Using ABINIT with PBE, we calculated the band gaps of 8 crystals of three elements. The table summarizes the values. The crystal structures had been relaxed with PBEsol before these calculations were run. The mean atomic mass is taken from the formula of each crystal and was not calculated.

<table>
<tr><th>crystal</th><th>band gap (eV)</th><th>mean atomic mass (u)</th></tr>
<tr><td>SiGeO4 (Cmmm)</td><td>3.09</td><td>27</td></tr>
<tr><td>ZnSiO3 (Ibam)</td><td>3.58</td><td>28</td></tr>
<tr><td>TiNbC2 (R-3m)</td><td>0.00</td><td>41</td></tr>
<tr><td>HfTiO4 (Pmmn)</td><td>2.30</td><td>48</td></tr>
<tr><td>TaNbO5 (P2_1/m)</td><td>2.17</td><td>51</td></tr>
<tr><td>Ba3Al2Si2 (Immm)</td><td>0.00</td><td>75</td></tr>
<tr><td>Ta2VN3 (P-6)</td><td>0.00</td><td>76</td></tr>
<tr><td>HfMoC (P3m1)</td><td>0.00</td><td>95</td></tr>
</table>

- Averaged over the 4 crystals that contain oxygen, the band gap is 2.79 eV, compared with 0.00 eV for the rest.
- In most cases, a larger band gap goes together with a lower mean atomic mass.
- One exception: TaNbO5 has a larger band gap than TiNbC2 (2.17 eV against 0.00 eV), while the mean atomic mass of TaNbO5 is higher (51 u against 41 u).